Below are 16 films that contain bismuth with their surface energy and mean nearest-neighbour distance. Each value was calculated in UPET 0.3.1 with PET-MAD-S 1.6.

```
crystal            crystal structure    film  surface energy (J/m²)  mean nearest-neighbour distance (Å)
BaSrBi(100)                   I4/mmm   7.6 Å                    0.4                               3.4955
MgZr2TiBi2(100)                 Immm   4.2 Å                    1.1                               3.0077
ScBi(001)                  rock salt  14.9 Å                    0.5                               2.9646
InBi(110)                zinc blende  14.5 Å                    0.4                               2.9143
AlInBi2(11-20)                  R-3m   6.4 Å                    0.4                               2.9085
BiSeI(010)                      Pnma   8.5 Å                    0.3                               2.7721
GaBi(110)                zinc blende   8.9 Å                    0.4                               2.7439
Mg4GaBi(11-20)                  R-3m   9.3 Å                    0.7                               2.7370
Zr2Rh2BiSb(11-20)                R3m   6.8 Å                    1.6                               2.6749
NaBiS2(100)                     Fdd2   9.9 Å                    0.6                               2.6609
In2BiP(11-20)                    R3m   6.6 Å                    0.4                               2.6444
Ni2AuBi(110)                 Heusler   6.7 Å                    0.7                               2.6247
Al2BiAs(11-20)                   R3m   4.2 Å                    0.4                               2.4856
Bi2TeO2(100)                  I4/mmm   5.9 Å                    0.7                               2.4387
LiBiO3(11-20)                   R-3c  10.9 Å                    1.2                               1.9449
BiVO4(001)                    I4_1/a   5.8 Å                    0.4                               1.8100
```

The surface energy does not follow the mean nearest-neighbour distance in any clear way in these data. The mean nearest-neighbour distance is almost equal for Zr2Rh2BiSb(11-20) and Ni2AuBi(110), at 2.6749 Å and 2.6247 Å. The surface energy is not: 1.6 J/m² for Zr2Rh2BiSb(11-20), 0.7 J/m² for Ni2AuBi(110). The largest mean nearest-neighbour distance belongs to BaSrBi(100) (3.4955 Å). The smallest mean nearest-neighbour distance belongs to BiVO4(001) (1.8100 Å).